**Distance to the site's neighbours, change in volume per atom and substitution energy computed for a set of hafnium-doped crystals**

Using PBE+D3(BJ) in VASP, we computed the distance to the site's neighbours, change in volume per atom and substitution energy of 9 hafnium-doped crystals. The table summarizes these results.

```
crystal	crystal structure	defect	mean distance to neighbours (Å)	change in volume (%)	substitution energy (eV)
ZrTiTe4	P2/m	Hf-doped, cell of 24 atoms	2.86	1.7	-0.4
SnS2	CdI2 type	Hf-doped, cell of 27 atoms	2.56	0.1	-2.9
ZrCl3	P6_3/mcm	Hf-doped, cell of 24 atoms	2.51	-0.3	0.2
LaIBr	P-6m2	Hf-doped, cell of 24 atoms	2.97	-3.4	2.4
TiBr3	P6_3/mcm	Hf-doped, cell of 24 atoms	2.62	2.5	-0.7
ZrMoS4	Pmmn	Hf-doped, cell of 24 atoms	2.53	-0.2	0.0
ZrSnSe3S	Cm	Hf-doped, cell of 36 atoms	2.63	0.0	0.0
ZrMoTeS3	P3m1	Hf-doped, cell of 24 atoms	2.44	0.0	0.1
Ta2Se	P4/nmm	Hf-doped, cell of 24 atoms	2.82	0.7	-1.1
```

The table gives no clear link between the change in volume per atom and the distance to the site's neighbours. At 2.97 Å, Hf-doped LaIBr shows the largest distance to the site's neighbours of the set. Hf-doped ZrMoTeS3 shows the smallest, with 2.44 Å. The defects are neutral. Their energies refer to atoms exchanged with the pure elements.